Calculations with AM05 in SIESTA provided the lattice parameter a, formation energy and density of 6 crystals of space group C2 that contain selenium, which are presented in the following table. The column for mean atomic mass is derived from the chemical formulae rather than from the calculations.

| crystal | mean atomic mass (u) | a (Å) | formation energy (eV/atom) | density (g/cm³) |
|---|---|---|---|---|
| GaIn3Te2Se2 | 103.42 | 10.698 | -0.3669 | 5.922 |
| AlGaIn2Te2Se2 | 92.44 | 10.531 | -0.2502 | 5.425 |
| Ga3In5Se8 | 88.44 | 11.206 | -0.4520 | 5.521 |
| Al2GaInTe2Se2 | 81.46 | 10.279 | -0.3167 | 5.039 |
| In2CuAgSe2S2 | 77.89 | 8.136 | -0.3943 | 5.262 |
| Al3GaTe2Se2 | 70.48 | 10.120 | -0.2066 | 4.683 |

The data suggest a general tendency: where the lattice parameter a is larger, the mean atomic mass is usually higher too. Ga3In5Se8 and GaIn3Te2Se2 go against this tendency. Ga3In5Se8 has the larger lattice parameter a of the two (11.206 Å against 10.698 Å). Yet its mean atomic mass is lower: 88.44 u against 103.42 u. Ga3In5Se8 shows the largest lattice parameter a in the set, 11.206 Å, while the smallest lattice parameter a, 8.136 Å, is found for In2CuAgSe2S2.